The following table covers 17 crystals that contain nickel and gives their formation energy and mean nearest-neighbour distance as calculated with PBE in the unnamed plane-wave code. The calculations do not produce the mean atomic mass. The formula determines it.

| crystal | structure | mean atomic mass (u) | formation energy (eV/atom) | mean nearest-neighbour distance (Å) |
|---|---|---|---|---|
| Be12Ni | I4/mmm | 12.8 | -0.01 | 2.14 |
| V2MnNiO7 | C2 | 29.8 | -1.90 | 1.78 |
| ZnFeNiO4 | Imma | 34.8 | -1.16 | 1.92 |
| Y4TiNi3O12 | P-1 | 38.6 | -2.52 | 2.02 |
| Co2NiRuSi8 | Pmm2 | 41.9 | -0.40 | 2.33 |
| Sr2NiTeO6 | P4/mbm | 45.8 | -1.74 | 2.08 |
| Nb3Co2Ni2Si5 | Pmm2 | 54.5 | -0.38 | 2.39 |
| LaNiC2 | Amm2 | 55.4 | -0.32 | 1.88 |
| CoNiAsP | P3m1 | 55.9 | -0.34 | 2.35 |
| NiPtRu2Si8 | R3m | 56.7 | -0.34 | 2.41 |
| Ni4SiGe3 | Pm | 60.1 | -0.35 | 2.34 |
| Ni5Pt3Si8 | Cm | 69.0 | -0.56 | 2.33 |
| Ni3IrSi2Ge2 | I4mm | 71.2 | -0.34 | 2.43 |
| Al12Ni2Rh6Ir3Ru | Fmm2 | 72.3 | -0.94 | 2.56 |
| NiCuRu | Fmm2 | 74.4 | 0.29 | 2.49 |
| CrNiTe2 | P-3m1 | 91.5 | -0.08 | 2.72 |
| NiPtIr2Si4 | Pm | 93.8 | -0.66 | 2.39 |

Crystals with a higher mean atomic mass mostly have a larger mean nearest-neighbour distance as well. Compare LaNiC2 and Be12Ni. The mean atomic mass of LaNiC2 is higher, 55.4 u against 12.8 u, yet its mean nearest-neighbour distance of 1.88 Å is smaller than the 2.14 Å of Be12Ni. The tendency also fails for Ni5Pt3Si8 relative to Nb3Co2Ni2Si5. The mean atomic mass of Ni5Pt3Si8 is higher, at 69.0 u against 54.5 u, but its mean nearest-neighbour distance is smaller, at 2.33 Å against 2.39 Å.